Using VASP and LDA, the effective electron mass and minimum direct gap were calculated for 10 crystals that contain lead, as listed in the table below. All calculations start from structures that had already been relaxed with PBEsol. The column for the mean atomic mass is taken from the formula rather than from the calculations.

| crystal | structure | mean atomic mass (u) | electron mass (mₑ) | minimum direct gap (eV) |
|---|---|---|---|---|
| NbCoPb | half-Heusler | 119.68 | 1.282 | 1.2 |
| Mg2ZnPbTe4 | Cm | 103.95 | 0.325 | 1.5 |
| HfSnPb2O6 | P4/m | 80.76 | 0.285 | 2.3 |
| HfSnPb2O6 | I4mm | 80.76 | 0.321 | 2.6 |
| HfSnPb2O6 | P4/mmm | 80.76 | 0.279 | 2.4 |
| Ba3Pb2O7 | I4/mmm | 78.20 | 0.310 | 0.8 |
| ZrHfPb2O6 | P4mm | 78.01 | 0.325 | 2.6 |
| CaPbS2 | R-3m | 77.85 | 0.254 | 1.5 |
| BaZr2PbO6 | Amm2 | 62.30 | 0.607 | 3.7 |
| Sr4SnPbO8 | C2/m | 57.46 | 0.497 | 2.2 |

Of all the crystals listed, NbCoPb comes out with the largest effective electron mass (1.282 mₑ), while CaPbS2 has the smallest (0.254 mₑ). Sorting the crystals by minimum direct gap does not bring any clear order into the effective electron mass.